For 13 crystals that contain oxygen, the mean nearest-neighbour distance and band gap below were calculated with PBEsol in VASP. The column for mean atomic mass is derived from the formula alone.

```
crystal     structure  mean atomic mass (u)  mean nearest-neighbour distance (Å)  band gap (eV)
Mg3BeO4         I-42m                  18.2                                1.798            3.9
LiFePO4          Fdd2                  22.5                                1.690            0.0
LiNbO3         Pna2_1                  29.6                                1.914            3.1
AlNO4          P3_121                  17.5                                1.439            5.5
LuNbPb2O6      P4/mmm                  77.8                                2.169            0.5
In2Cu3RhO6       C2/m                  51.6                                1.902            0.7
SrTiAl2O6       I-42m                  28.5                                1.958            1.4
Sc2TeSeO          R3m                  62.5                                2.468            0.0
Ba2TiRuO6        Pmm2                  52.0                                2.141            0.0
Pr2MgSnO6      P4/mmm                  52.1                                2.097            0.0
Na2IrO3          C2/m                  47.7                                2.118            0.0
InCu2BO4          I-4                  39.6                                1.707            0.0
Al4As3PO16        I-4                  25.8                                1.671            4.4
```

- The mean nearest-neighbour distance is largest for Sc2TeSeO (2.468 Å) and smallest for AlNO4 (1.439 Å).
- Crystals with a larger mean nearest-neighbour distance mostly have a higher mean atomic mass.
- Compare Mg3BeO4 and Al4As3PO16: the mean nearest-neighbour distance is 1.798 Å against 1.671 Å, the mean atomic mass 18.2 u against 25.8 u, so Mg3BeO4 combines a larger mean nearest-neighbour distance with a mean atomic mass that is lower.
- LuNbPb2O6 (2.169 Å) and Ba2TiRuO6 (2.141 Å) nearly match in mean nearest-neighbour distance. In mean atomic mass they differ clearly, 77.8 u against 52.0 u.